# Calculated bulk modulus and longitudinal speed of sound for crystals of four elements

All 17 crystals of four elements in the table were calculated in MACE with MACE-MPA-0, and the bulk modulus and longitudinal speed of sound given are the resulting values.

| crystal | structure | bulk modulus (GPa) | longitudinal speed of sound (km/s) |
|---|---|---|---|
| Tl3AsSeS2 | Cm | 11 | 1.58 |
| GaAuAsCl | I2_12_12_1 | 23 | 2.58 |
| Cd4HgSe2S3 | R3m | 45 | 3.41 |
| Sc2TeSeO | P1 | 46 | 3.85 |
| NaZr2BiO6 | C2/m | 55 | 4.48 |
| Si6GeSn4C | Pc | 59 | 4.45 |
| ScTaSn2O6 | Amm2 | 91 | 4.54 |
| ScTaGe2O6 | Amm2 | 93 | 4.90 |
| TiInH2O4 | Pm | 112 | 6.29 |
| AlInCd2O5 | P6_3/mmc | 128 | 5.35 |
| NiPdSiGe | Pmc2_1 | 131 | 5.17 |
| AlB5As2P4 | Cm | 134 | 7.75 |
| Ba2ZrGeO6 | P4/mmm | 144 | 6.50 |
| LaAl2BiO6 | R3 | 154 | 6.16 |
| HfGeSn2O8 | Immm | 177 | 6.42 |
| Cd2SiGeO6 | R-3 | 202 | 6.94 |
| TiTaWC3 | Imm2 | 338 | 7.13 |

The longitudinal speed of sound and the bulk modulus go roughly together in this table, in that a higher longitudinal speed of sound usually comes with a higher bulk modulus. One exception is AlB5As2P4 against HfGeSn2O8: AlB5As2P4 has the higher longitudinal speed of sound (7.75 km/s against 6.42 km/s), yet its bulk modulus is lower, at 134 GPa compared with 177 GPa. The same happens with TiInH2O4 and NiPdSiGe: TiInH2O4 has the higher longitudinal speed of sound (6.29 km/s vs 5.17 km/s), while its bulk modulus (112 GPa) is lower than that of NiPdSiGe (131 GPa). Of the crystals in the table, 3 contain selenium. Their mean longitudinal speed of sound is 2.95 km/s, while that of the others is 5.62 km/s. The longitudinal speed of sound is highest for AlB5As2P4 and lowest for Tl3AsSeS2, at 7.75 km/s and 1.58 km/s respectively.